Calculated band gaps for crystals of three elements

We calculated the band gaps of 12 crystals of three elements with GLLB-SC, using GPAW 26.7.0. The table shows the results. The crystal structures had been relaxed with PBEsol before these calculations. The mean atomic mass in the table is not a calculated result but follows directly from the formula.

| crystal | structure | mean atomic mass (u) | band gap (eV) |
|---|---|---|---|
| KNO3 | R3m | 20 | 5.575 |
| Si3GeO8 | Pmmm | 24 | 6.456 |
| Al3GaO6 | R3 | 25 | 7.706 |
| SiGeO4 | Pc | 27 | 7.368 |
| Mg3CdF8 | Cmcm | 28 | 9.330 |
| InBO3 | R-3c | 35 | 5.289 |
| SnSiO4 | P-42_1m | 35 | 4.401 |
| TiCu4S4 | I-42m | 48 | 2.510 |
| Zn4SeS3 | Cm | 55 | 3.233 |
| SrCd2P2 | P-3m1 | 75 | 1.710 |
| AlIn2As3 | I-4m2 | 80 | 0.964 |
| Cd5Te4Se | I-4 | 115 | 1.399 |

The band gap and the mean atomic mass tend to move in opposite directions: a larger band gap usually goes with a lower mean atomic mass. Mg3CdF8 goes against this tendency: its band gap is larger than that of KNO3 (9.330 eV against 5.575 eV), yet its mean atomic mass is higher (28 u against 20 u).

The largest band gap belongs to Mg3CdF8, at 9.330 eV, while AlIn2As3 has the smallest, at 0.964 eV. Taking the 6 crystals that contain oxygen separately, their mean band gap is 6.133 eV, compared with 3.191 eV for the remaining crystals.